Crystals of space group R3m that contain selenium: band gap, maximum zone-centre phonon frequency without LO shift, longitudinal speed of sound and elastic constant C13

For each of 7 crystals of space group R3m that contain selenium, the table gives band gap, maximum zone-centre phonon frequency without LO shift, longitudinal speed of sound and elastic constant C13. The values come from calculations with PBEsol, carried out in VASP 6.6.1.

```
crystal    band gap (eV)  max. phonon at Γ, no LO shift (cm⁻¹)  longitudinal speed of sound (km/s)  C13 (GPa)
AlCdSbSe            0.38                                337.60                                 4.1         32
PtSn3SeS7           0.70                                335.40                                 3.9         22
Cd5Se4S             0.50                                274.39                                 3.7         39
NaAsTeSe            0.83                                210.23                                 3.7         23
HgCdSe2             0.00                                180.99                                 3.2         37
NaSbTeSe            0.78                                178.24                                 3.4         22
NaBiTeSe            1.13                                154.17                                 3.0         21
```

NaBiTeSe has the lowest maximum zone-centre phonon frequency without LO shift in the table, at 154.17 cm⁻¹. The highest maximum zone-centre phonon frequency without LO shift, 337.60 cm⁻¹, is found for AlCdSbSe. Where the maximum zone-centre phonon frequency without LO shift is higher, the longitudinal speed of sound is mostly higher as well. The tendency does not hold in every case. Compare HgCdSe2 and NaSbTeSe: the former has the higher maximum zone-centre phonon frequency without LO shift (180.99 cm⁻¹ against 178.24 cm⁻¹), but its longitudinal speed of sound is lower (3.2 km/s against 3.4 km/s). Mean maximum zone-centre phonon frequency without LO shift: 180.88 cm⁻¹ for the 3 crystals that contain tellurium, 282.10 cm⁻¹ for the rest. Along the series NaAsTeSe 210.23 cm⁻¹, NaSbTeSe 178.24 cm⁻¹, NaBiTeSe 154.17 cm⁻¹, the maximum zone-centre phonon frequency without LO shift decreases at each step down the group.

PBEsol usually underestimates band gaps relative to measurement.